The table lists gap between filled and empty levels, change in volume per atom and distance to the site's neighbours for 16 silicon-doped crystals that contain oxygen, calculated with r2SCAN in the unnamed plane-wave code.

| crystal | crystal structure | defect | gap between filled and empty levels (eV) | change in volume (%) | mean distance to neighbours (Å) |
|---|---|---|---|---|---|
| Rb3As5O9 | P31m | Si-doped, cell of 34 atoms | 2.333 | -2.6 | 1.64 |
| CaGe2O5 | Pbam | Si-doped, cell of 32 atoms | 3.779 | -1.5 | 1.75 |
| ZnGeO3 | R3c | Si-doped, cell of 40 atoms | 2.635 | -1.4 | 1.83 |
| In2Ge2O7 | Fd-3m | Si-doped, cell of 44 atoms | 2.056 | -1.2 | 1.80 |
| GeBi2O5 | Cmc2_1 | Si-doped, cell of 32 atoms | 3.107 | -1.0 | 1.64 |
| Ge2N2O | Cmc2_1 | Si-doped, cell of 40 atoms | 3.509 | -1.0 | 1.71 |
| Ba3SnO | Pm-3m | Si-doped, cell of 35 atoms | 0.000 | -0.8 | 3.82 |
| La3SbO3 | C2/m | Si-doped, cell of 28 atoms | 0.000 | -0.6 | 3.79 |
| Ga4CdO7 | C2/c | Si-doped, cell of 24 atoms | 0.000 | -0.1 | 1.65 |
| Ba3BPO3 | P6_3/mmc | Si-doped, cell of 48 atoms | 0.000 | 0.4 | 3.49 |
| Sc2AlInO6 | R3 | Si-doped, cell of 40 atoms | 0.000 | 0.6 | 1.83 |
| Na3InP2O8 | C2/m | Si-doped, cell of 56 atoms | 0.611 | 0.6 | 1.63 |
| Al5HO8 | P6_3mc | Si-doped, cell of 28 atoms | 0.644 | 2.6 | 2.02 |
| KPH2O4 | Fdd2 | Si-doped, cell of 32 atoms | 0.587 | 2.7 | 1.63 |
| InBO3 | R-3c | Si-doped, cell of 40 atoms | 0.000 | 2.8 | 1.60 |
| Ta2O5 | Cmmm | Si-doped, cell of 28 atoms | 0.000 | 2.8 | 1.71 |

Crystals with a larger gap between filled and empty levels mostly have a smaller change in volume per atom. The tendency does not hold for Si-doped Al5HO8 compared with Si-doped Ba3SnO. Although the gap between filled and empty levels of Si-doped Al5HO8 is larger (0.644 eV against 0.000 eV), its change in volume per atom, 2.6 %, is larger than the -0.8 % of Si-doped Ba3SnO. Splitting the table into the 5 crystals that contain germanium and the remainder gives mean gaps between filled and empty levels of 3.017 eV and 0.380 eV, respectively.